We take 10 films with (11-20) faces that contain carbon and compare their surface energy and work function, calculated with PBE using CP2K 2026.2.

| crystal | crystal structure | film | surface energy (J/m²) | work function (eV) |
|---|---|---|---|---|
| ZrHfCN(11-20) | R3m | 6.5 Å | 3.13 | 3.357 |
| HfNbCN(11-20) | R3m | 4.8 Å | 3.00 | 3.664 |
| ScTiCN(11-20) | R3m | 4.7 Å | 2.99 | 3.892 |
| Mo2C(11-20) | P-3m1 | 7.7 Å | 2.99 | 4.039 |
| Ti2C(11-20) | R-3m | 7.7 Å | 2.93 | 2.851 |
| Si3SnC4(11-20) | R3m | 4.8 Å | 2.29 | 5.053 |
| TiNbInC(11-20) | P-6m2 | 6.3 Å | 2.13 | 3.618 |
| GeSiC2(11-20) | R3m | 9.5 Å | 1.83 | 4.783 |
| Y3C2I(11-20) | P-3m1 | 5.6 Å | 1.34 | 2.925 |
| Y2C(11-20) | R-3m | 7.2 Å | 1.25 | 2.659 |

Sorting by work function does not put the surface energy in any recognisable order. Looking at work function, the range runs from 2.659 eV for Y2C(11-20) up to 5.053 eV for Si3SnC4(11-20).